# Crystals that contain calcium and their calculated maximum zone-centre phonon frequency without LO shift, density and mean nearest-neighbour distance

Listed below are the calculated maximum zone-centre phonon frequency without LO shift, density and mean nearest-neighbour distance of 14 crystals that contain calcium. The calculations were done with MACE-MPA-0 in MACE. Unlike the other columns, the mean atomic mass does not come from the calculations but simply from the formula.

```json
[
  {"crystal": "CaPt3PbO8", "structure": "R3m", "mean atomic mass (u)": 74, "max. phonon at Γ, no LO shift (cm⁻¹)": 528, "density (g/cm³)": 8.581, "mean nearest-neighbour distance (Å)": 2.0996},
  {"crystal": "SrCaPb2S6", "structure": "I-42m", "mean atomic mass (u)": 73, "max. phonon at Γ, no LO shift (cm⁻¹)": 499, "density (g/cm³)": 4.336, "mean nearest-neighbour distance (Å)": 2.5791},
  {"crystal": "CaTa2PbO6", "structure": "I-42m", "mean atomic mass (u)": 71, "max. phonon at Γ, no LO shift (cm⁻¹)": 629, "density (g/cm³)": 8.864, "mean nearest-neighbour distance (Å)": 2.1599},
  {"crystal": "CaCu2GeSe4", "structure": "I-4", "mean atomic mass (u)": 69, "max. phonon at Γ, no LO shift (cm⁻¹)": 224, "density (g/cm³)": 4.589, "mean nearest-neighbour distance (Å)": 2.4926},
  {"crystal": "CaTaFePbO6", "structure": "F-43m", "mean atomic mass (u)": 58, "max. phonon at Γ, no LO shift (cm⁻¹)": 736, "density (g/cm³)": 7.471, "mean nearest-neighbour distance (Å)": 2.1651},
  {"crystal": "CaAg2O2", "structure": "I4_1/amd", "mean atomic mass (u)": 58, "max. phonon at Γ, no LO shift (cm⁻¹)": 544, "density (g/cm³)": 5.928, "mean nearest-neighbour distance (Å)": 2.1447},
  {"crystal": "Ca2TaBiO6", "structure": "P4/mmm", "mean atomic mass (u)": 57, "max. phonon at Γ, no LO shift (cm⁻¹)": 790, "density (g/cm³)": 6.190, "mean nearest-neighbour distance (Å)": 2.2123},
  {"crystal": "BaCaO2", "structure": "P-6m2", "mean atomic mass (u)": 52, "max. phonon at Γ, no LO shift (cm⁻¹)": 429, "density (g/cm³)": 4.878, "mean nearest-neighbour distance (Å)": 2.5736},
  {"crystal": "SrCaRu2O6", "structure": "Fm-3m", "mean atomic mass (u)": 43, "max. phonon at Γ, no LO shift (cm⁻¹)": 706, "density (g/cm³)": 5.697, "mean nearest-neighbour distance (Å)": 2.1436},
  {"crystal": "BaCaNbFeO6", "structure": "F-43m", "mean atomic mass (u)": 42, "max. phonon at Γ, no LO shift (cm⁻¹)": 766, "density (g/cm³)": 5.296, "mean nearest-neighbour distance (Å)": 2.1837},
  {"crystal": "SrCaNb2O6", "structure": "I-42m", "mean atomic mass (u)": 41, "max. phonon at Γ, no LO shift (cm⁻¹)": 656, "density (g/cm³)": 5.196, "mean nearest-neighbour distance (Å)": 2.1504},
  {"crystal": "NaCa2Sb3O10", "structure": "P4/mmm", "mean atomic mass (u)": 39, "max. phonon at Γ, no LO shift (cm⁻¹)": 854, "density (g/cm³)": 4.502, "mean nearest-neighbour distance (Å)": 2.0904},
  {"crystal": "Ca2ZrTiO6", "structure": "Fm-3m", "mean atomic mass (u)": 32, "max. phonon at Γ, no LO shift (cm⁻¹)": 860, "density (g/cm³)": 4.017, "mean nearest-neighbour distance (Å)": 2.1402},
  {"crystal": "CaO2", "structure": "I4/mmm", "mean atomic mass (u)": 24, "max. phonon at Γ, no LO shift (cm⁻¹)": 827, "density (g/cm³)": 3.113, "mean nearest-neighbour distance (Å)": 1.8289}
]
```

The maximum zone-centre phonon frequency without LO shift is highest for Ca2ZrTiO6 (860 cm⁻¹) and lowest for CaCu2GeSe4 (224 cm⁻¹). Looking down the table, one sees that the maximum zone-centre phonon frequency without LO shift mostly runs opposite to the mean atomic mass: crystals with a higher mean atomic mass usually have a lower maximum zone-centre phonon frequency without LO shift. A comparison of CaTa2PbO6 with BaCaO2 runs against this tendency: CaTa2PbO6 has a higher mean atomic mass (71 u against 52 u), and yet its maximum zone-centre phonon frequency without LO shift, 629 cm⁻¹, is higher than the 429 cm⁻¹ of BaCaO2. Ca2TaBiO6 and SrCaNb2O6 are likewise an exception, since Ca2TaBiO6 has the higher mean atomic mass, 57 u compared with 41 u, but a maximum zone-centre phonon frequency without LO shift that is higher: 790 cm⁻¹ compared with 656 cm⁻¹.